This table covers 17 point defects in crystals that contain germanium. For each it gives maximum shift of a host atom, defect formation energy and outward shift of the neighbours, as calculated with SevenNet-0 using SevenNet.

| crystal | crystal structure | defect | max. shift of a host atom (Å) | defect formation energy (eV) | mean outward shift of neighbours (Å) |
|---|---|---|---|---|---|
| SiGe3Sn2 | P3m1 | Ge vacancy (next to 1 Ge and 3 Si), cell of 23 atoms | 2.1 | 0.6 | −0.59 |
| SiGe7Sn2 | Cm | Sn vacancy (next to 4 Ge), cell of 29 atoms | 0.5 | 1.1 | −0.44 |
| Ge7Sn | P-43m | Sn vacancy, cell of 31 atoms | 0.4 | 1.2 | −0.43 |
| Si2GeSn3 | P3m1 | Ge vacancy, cell of 23 atoms | 0.4 | 0.9 | −0.36 |
| Si4GeSn | C222_1 | Sn vacancy, cell of 23 atoms | 0.4 | 2.2 | −0.31 |
| Ge | P6_3/mmc | Ge vacancy (site 1 of 2), cell of 31 atoms | 0.4 | 1.1 | −0.30 |
| SiGe | Imm2 | Ge vacancy (next to 3 Ge and 1 Si), cell of 31 atoms | 0.3 | 1.7 | −0.26 |
| SiGe7 | Pmn2_1 | Ge vacancy (site 2 of 7), cell of 31 atoms | 0.4 | 1.9 | −0.25 |
| Si4Ge | R3m | Si vacancy (site 4 of 8), cell of 29 atoms | 0.2 | 1.4 | −0.21 |
| SiGe5Sn2 | R3m | Ge-on-Sn antisite (next to 1 Ge and 3 Sn), cell of 32 atoms | 0.2 | −0.2 | −0.15 |
| Si3Ge2SnN8 | Pm | Si-on-Ge antisite (site 1 of 2), cell of 28 atoms | 0.3 | −2.3 | −0.09 |
| Mg2SiGeO6 | R3 | O vacancy (site 2 of 2), cell of 39 atoms | 0.3 | 6.3 | 0.01 |
| Nb3Ge | Pm-3n | Nb-on-Ge antisite, cell of 32 atoms | 0.1 | 2.3 | 0.04 |
| GeO2 | Pa-3 | Ge vacancy, cell of 23 atoms | 0.2 | 5.2 | 0.14 |
| Si2Ge3Sn | Cm | Sn-on-Si antisite (next to 2 Ge, 1 Si and 1 Sn), cell of 36 atoms | 0.2 | 0.3 | 0.18 |
| ZrHfGe2O8 | I-4 | Zr-on-Ge antisite (site 1 of 2), cell of 24 atoms | 0.2 | −4.3 | 0.20 |
| Ge4SnC3 | P3m1 | C vacancy (site 3 of 3), cell of 31 atoms | 0.4 | −0.2 | 0.39 |

The defect formation energy ranges from −4.3 eV for the Zr-on-Ge antisite in ZrHfGe2O8 to 6.3 eV for the O vacancy in Mg2SiGeO6. In this table, the outward shift of the neighbours does not clearly track the defect formation energy.